## Summary of density of states near the Fermi level, degree of spin polarisation near the Fermi level and maximum atomic spin moment for crystals that contain silver

For 8 crystals that contain silver we calculated the density of states near the Fermi level, degree of spin polarisation near the Fermi level and maximum atomic spin moment with LDA (VWN) in FLEUR. The values are set out in the following table. The geometries used here are those obtained from an earlier relaxation with PBE.

```
crystal            DOS within 0.2 eV of the Fermi level (states/eV per atom)  degree of spin polarisation (%)  max. spin moment of an atom (μB)
VAg3 (Cu3Au type)                                                       0.76                             35.1                             2.636
Ag3Mo (Fm-3m)                                                           1.22                             38.2                             0.359
Co2Ag (CdI2 type)                                                       0.73                             55.2                             1.709
Co2AgIr (P4/mmm)                                                        1.45                             59.6                             1.834
CoCu2Ag (Cmmm)                                                          0.85                             65.7                             1.525
Mn2ZnAg (P4/mmm)                                                        0.94                             68.3                             3.331
CoAgPdPt (Pmmm)                                                         1.55                             73.7                             2.018
Co2NiAg (P4/mmm)                                                        1.52                             79.6                             1.750
```

There is a general tendency for the density of states near the Fermi level to be higher where the degree of spin polarisation near the Fermi level is higher. CoCu2Ag and Ag3Mo are an exception: the degree of spin polarisation near the Fermi level of CoCu2Ag is higher (65.7 % against 38.2 %), but its density of states near the Fermi level of 0.85 states/eV per atom is lower than that of Ag3Mo (1.22 states/eV per atom). Of the crystals listed, CoAgPdPt has the highest density of states near the Fermi level (1.55 states/eV per atom) and Co2Ag the lowest (0.73 states/eV per atom).